# Table of density of states near the Fermi level and mean nearest-neighbour distance for crystals of space group C2/m

This exercise uses 11 crystals of space group C2/m. Their density of states near the Fermi level and mean nearest-neighbour distance come from calculations with LDA in SIESTA.

| crystal | DOS within 0.2 eV of the Fermi level (states/eV per atom) | mean nearest-neighbour distance (Å) |
|---|---|---|
| HfPbH6 | 0.1 | 2.028 |
| Ta2PdS6 | 0.1 | 2.384 |
| Hf2CN | 0.2 | 2.250 |
| MoP2 | 0.2 | 2.375 |
| PdSb2S6 | 0.3 | 2.383 |
| TaWC2 | 0.3 | 2.145 |
| Si4Ge3 | 0.4 | 2.478 |
| CuSn3 | 0.4 | 2.761 |
| Ge3Sn4 | 0.5 | 2.876 |
| TaPt2Te6 | 0.5 | 2.712 |
| TaPtSe4 | 0.6 | 2.556 |

As a rule, the density of states near the Fermi level is higher in the crystals whose mean nearest-neighbour distance is larger. The rule is not strict. Not every pair follows the trend. Take Ta2PdS6 and TaWC2, with a mean nearest-neighbour distance of 2.384 Å and 2.145 Å. The density of states near the Fermi level values are 0.1 states/eV per atom and 0.3 states/eV per atom. So the density of states near the Fermi level of Ta2PdS6 is lower, against the trend. Ge3Sn4 has the largest mean nearest-neighbour distance in the table, 2.876 Å. The smallest mean nearest-neighbour distance belongs to HfPbH6, with 2.028 Å.